We calculated the ionisation energy and minimum direct gap of 9 films that contain carbon with PBEsol in the unnamed code. The table collects the results.

```
crystal        crystal structure             film  ionisation energy (eV)  minimum direct gap (eV)
SnC(11-20)              wurtzite  8.9 Å, H-capped                     4.6                      2.2
Si3GeC(010)                   Cm            3.5 Å                     5.2                      1.3
TaSiC2(11-20)                R3m            6.4 Å                     4.3                      0.4
In2CS(11-20)                P3m1            7.6 Å                     5.0                      0.6
CaC2(001)                 I4/mmm            9.5 Å                     6.1                      1.6
Mg2C(110)           antifluorite            7.7 Å                     3.9                      0.3
CsCN(010)                   Amm2           11.5 Å                     5.7                      4.7
SiC(100)                    C2/m           14.9 Å                     4.1                      0.7
HC2N3(110)                Cmc2_1            7.7 Å                     6.6                      3.3
```

The crystals with a higher ionisation energy mostly also have a larger minimum direct gap. Si3GeC(010) runs against this tendency: its ionisation energy is higher than that of SnC(11-20) (5.2 eV vs. 4.6 eV), but its minimum direct gap is smaller (1.3 eV vs. 2.2 eV). The 3 crystals that contain silicon have a mean minimum direct gap of 0.8 eV, the others one of 2.1 eV.